### Onset of strong absorption, extinction coefficient at 193 nm, reflectance at 589 nm and longitudinal speed of sound in crystals with the cubic perovskite structure that contain oxygen

This table covers 7 crystals with the cubic perovskite structure that contain oxygen. For each, it gives the onset of strong absorption, extinction coefficient at 193 nm, reflectance at 589 nm and longitudinal speed of sound. We calculated them with PBEsol in GPAW.

| crystal | onset of absorption above 10 per μm (eV) | extinction coefficient at 193 nm | reflectance at 589 nm (%) | longitudinal speed of sound (km/s) |
|---|---|---|---|---|
| HfGeO3 | 2.50 | 1.5 | 29.6 | 6.2 |
| ZrGeO3 | 2.53 | 1.5 | 30.3 | 7.1 |
| PbTiO3 | 2.64 | 2.4 | 28.4 | 6.2 |
| TiGeO3 | 2.75 | 2.3 | 32.1 | 8.0 |
| GeSnO3 | 2.95 | 1.3 | 26.3 | 6.7 |
| GeSiO3 | 3.42 | 1.7 | 23.6 | 8.9 |
| SrSiO3 | 6.64 | 0.1 | 11.6 | 8.9 |

The onset of strong absorption and the longitudinal speed of sound tend to rise together. A higher onset of strong absorption usually goes with a higher longitudinal speed of sound. PbTiO3 and ZrGeO3 go against this trend. PbTiO3 has the higher onset of strong absorption of the two, 2.64 eV against 2.53 eV. Yet its longitudinal speed of sound is lower: 6.2 km/s against 7.1 km/s. Along TiGeO3 8.0 km/s, ZrGeO3 7.1 km/s, HfGeO3 6.2 km/s, only one element is replaced, each time by the next one down its group. Each step lowers the longitudinal speed of sound.